# Computed values of distance to the site's neighbours and change in volume per atom for point defects in crystals that contain aluminium

For each of 9 point defects in crystals that contain aluminium, we calculated the distance to the site's neighbours and change in volume per atom with PET-OMat-S, using UPET 0.3.1, and the results are collected in the table below.

<table>
<tr><th>crystal</th><th>crystal structure</th><th>defect</th><th>mean distance to neighbours (Å)</th><th>change in volume (%)</th></tr>
<tr><td>Al4As3P</td><td>P-43m</td><td>Ni-doped, cell of 32 atoms</td><td>2.35</td><td>-1.019</td></tr>
<tr><td>Ti3NbAl2C2</td><td>P3m1</td><td>25% Ge</td><td>2.76</td><td>5.499</td></tr>
<tr><td>Li5Al4</td><td>P-3m1</td><td>Fe-doped, cell of 36 atoms</td><td>2.83</td><td>-1.616</td></tr>
<tr><td>Al3Pt5</td><td>Pbam</td><td>Pb-doped, cell of 32 atoms</td><td>2.91</td><td>3.049</td></tr>
<tr><td>Al2FeIr</td><td>Heusler</td><td>12.5% Zn</td><td>2.57</td><td>0.645</td></tr>
<tr><td>Mn2AlB2</td><td>Cmmm</td><td>Co-doped, cell of 25 atoms</td><td>2.14</td><td>0.204</td></tr>
<tr><td>AlN</td><td>wurtzite</td><td>Ge-doped, −0.5% biaxial strain in the (0001) plane, cell of 36 atoms</td><td>1.89</td><td>0.608</td></tr>
<tr><td>Ti2Al3Co</td><td>Pmm2</td><td>8.33% Ga</td><td>2.71</td><td>-0.245</td></tr>
<tr><td>Sc2AlN3</td><td>P-3m1</td><td>8.33% Si</td><td>2.41</td><td>7.450</td></tr>
</table>

The change in volume per atom ranges from -1.616 % for Fe-doped Li5Al4 up to 7.450 % for Sc2AlN3 with 8.33% Si. There is no obvious tendency connecting change in volume per atom and distance to the site's neighbours in this table, so one cannot be used to guess the other.